**Crystals that contain sulfur: density of states near the Fermi level and mean nearest-neighbour distance**

Each of the 14 crystals that contain sulfur in the table was calculated with PBE in the unnamed code, and the table gives the resulting density of states near the Fermi level and mean nearest-neighbour distance.

```
crystal             DOS within 0.2 eV of the Fermi level (states/eV per atom)  mean nearest-neighbour distance (Å)
FeS (NiAs type)                                                         1.037                                2.306
Mg2ZnCuS4 (P4mm)                                                        0.376                                2.498
GeAs2Te2S2 (I-4m2)                                                      0.535                                2.700
NiS (R3m)                                                               0.514                                2.254
La2TiMnS6 (Fm-3m)                                                       0.374                                2.519
Ni3S2 (R32)                                                             0.420                                2.254
TaInS2 (P6_3/mmc)                                                       0.405                                2.588
NdS (rock salt)                                                         1.821                                2.891
NaY2ScS4 (C2/m)                                                         0.354                                2.698
Mg2ZnGeS4 (P4mm)                                                        0.049                                2.580
LaZnSbS (P4/nmm)                                                        0.127                                2.809
LuAuSeS (I4_1md)                                                        0.214                                2.711
ZnCuS2 (P3m1)                                                           0.517                                2.301
MgCu2SiS4 (P-3m1)                                                       0.433                                2.209
```

Sorting the crystals by mean nearest-neighbour distance does not bring any clear order into their densities of states near the Fermi level. The highest density of states near the Fermi level in the table belongs to NdS (1.821 states/eV per atom), the lowest to Mg2ZnGeS4 (0.049 states/eV per atom).